**Results for oxygen interstitials: defect formation energy, maximum shift of a host atom and gap between filled and empty levels**

Calculated defect formation energy, maximum shift of a host atom and gap between filled and empty levels for 13 oxygen interstitials are tabulated here. Method: r2SCAN+rVV10, program: unnamed code.

\begin{tabular}{lrrrrr}
\hline
crystal & crystal structure & defect & defect formation energy (eV) & max. shift of a host atom (Å) & gap between filled and empty levels (eV) \\
\hline
W4Te7Se & Cm & O interstitial, cell of 25 atoms & -1.1 & 0.091 & 0.88 \\
BN & R3m & O interstitial, cell of 51 atoms & 1.7 & 0.235 & 3.79 \\
SrTiO3 & cubic perovskite & O interstitial, cell of 41 atoms & 3.9 & 0.312 & 1.77 \\
BaS2 & C2/c & O interstitial, cell of 25 atoms & -1.2 & 0.345 & 1.71 \\
GaIn3Se4 & P3m1 & O interstitial, cell of 33 atoms & -0.6 & 0.414 & 0.98 \\
Si6Ge3Sn & Imm2 & O interstitial, cell of 31 atoms & -3.1 & 0.421 & 0.31 \\
B6PN5 & P31m & O interstitial, cell of 37 atoms & 3.5 & 0.601 & 2.74 \\
HfTiPb2O6 & P4mm & O interstitial, cell of 31 atoms & 1.2 & 0.741 & 3.11 \\
ZnO & P4\_2/mnm & O interstitial, +3\% biaxial strain in the (001) plane, cell of 33 atoms & 1.1 & 0.789 & 1.25 \\
MgZn3Cd2O6 & Cm & O interstitial, cell of 37 atoms & 0.7 & 0.814 & 1.08 \\
BaSnP2O8 & C2/m & O interstitial, cell of 37 atoms & 2.0 & 1.043 & 4.75 \\
GeSb2S4 & R3m & O interstitial, cell of 29 atoms & -1.5 & 1.172 & 0.62 \\
WMoSe2S2 & P3m1 & O interstitial, cell of 37 atoms & 0.0 & 1.673 & 0.23 \\
\hline
\end{tabular}

The defect formation energy ranges from -3.1 eV for the O interstitial in Si6Ge3Sn to 3.9 eV for the O interstitial in SrTiO3. The gap between filled and empty levels and the defect formation energy tend to rise together, with some exceptions. Not every pair follows this. For the O interstitial in BN the gap between filled and empty levels is 3.79 eV, for the O interstitial in SrTiO3 it is 1.77 eV, yet the defect formation energy of the O interstitial in BN, at 1.7 eV, is lower than the 3.9 eV of the O interstitial in SrTiO3. Likewise, the O interstitial in BaS2 has a larger gap between filled and empty levels than the O interstitial in WMoSe2S2 (1.71 eV against 0.23 eV) while its defect formation energy (-1.2 eV) is lower than that of the O interstitial in WMoSe2S2 (0.0 eV). The mean defect formation energy is 1.8 eV among the 5 crystals that contain oxygen and -0.3 eV among the rest. Defects are neutral, and their energies are for atoms exchanged with the pure elements.